Listed below are 8 sulfur vacancies in crystals that contain sulfur together with their gap between filled and empty levels, outward shift of the neighbours and maximum shift of a host atom. These quantities were computed at the LDA level, and VASP was used for all calculations.

| crystal | crystal structure | defect | gap between filled and empty levels (eV) | mean outward shift of neighbours (Å) | max. shift of a host atom (Å) |
|---|---|---|---|---|---|
| Ge2SeS | R3m | S vacancy, cell of 27 atoms | 0.0 | -0.1 | 0.14 |
| HfSeS | – | S vacancy, sheet, cell of 35 atoms | 0.0 | 0.4 | 0.40 |
| Pb5SeS4 | R-3m | S vacancy (site 2 of 2), cell of 29 atoms | 0.1 | -0.1 | 0.09 |
| PdPtSe2S2 | P2_1/c | S vacancy, cell of 23 atoms | 0.1 | 0.0 | 0.49 |
| Mg4Se3S | R3m | S vacancy, cell of 31 atoms | 1.4 | -0.1 | 0.36 |
| MgZn2S3 | P3m1 | S vacancy (next to 4 Zn), +1% biaxial strain in the (0001) plane, cell of 23 atoms | 1.5 | -0.2 | 0.64 |
| Mg2Zn3CdS6 | P3m1 | S vacancy (site 2 of 6), cell of 35 atoms | 1.6 | -0.2 | 0.49 |
| Zn3CdSe3S | R3m | S vacancy, cell of 31 atoms | 1.7 | -0.2 | 1.10 |

The smallest maximum shift of a host atom is obtained for the S vacancy in Pb5SeS4, with 0.09 Å, and the largest for the S vacancy in Zn3CdSe3S, with 1.10 Å. A larger gap between filled and empty levels is generally accompanied by a larger maximum shift of a host atom, although the trend is not strict. An exception is found for the S vacancy in Pb5SeS4 and the S vacancy in HfSeS. The gap between filled and empty levels of the S vacancy in Pb5SeS4 is larger (0.1 eV against 0.0 eV), yet its maximum shift of a host atom is smaller (0.09 Å against 0.40 Å).